We calculate the minimum direct gaps of 13 crystals that contain zirconium with G0W0@PBE in VASP 6.6.1 and collect the values in the table below. We take the crystal structures from an earlier relaxation with r2SCAN. We obtain the mean atomic mass from the formula, not from the calculations.

```
crystal                    mean atomic mass (u)  minimum direct gap (eV)
ZrO2 (P2_1/c)                              41.1                    5.161
ZrTiCo2Sb2 (P-4m2)                         83.4                    1.627
ZrGeO4 (I-4m2)                             38.0                    5.241
ZrTiCo2Bi2 (P-4m2)                        112.5                    1.390
ZrTi3O8 (P2/m)                             30.2                    3.462
CaZrO3 (cubic perovskite)                  35.9                    5.329
Zr3HfO8 (P-4m2)                            48.3                    5.709
ZrO2 (fluorite)                            41.1                    5.120
BaZrO3 (cubic perovskite)                  55.3                    4.873
Zr3TiSe2O6 (Pm)                            48.0                    2.603
ZrTiO4 (P-4m2)                             33.8                    3.903
ZrO2 (Pca2_1)                              41.1                    5.484
ZrHf3O8 (P1)                               62.9                    5.997
```

The table reveals no clear link between the minimum direct gap and the mean atomic mass.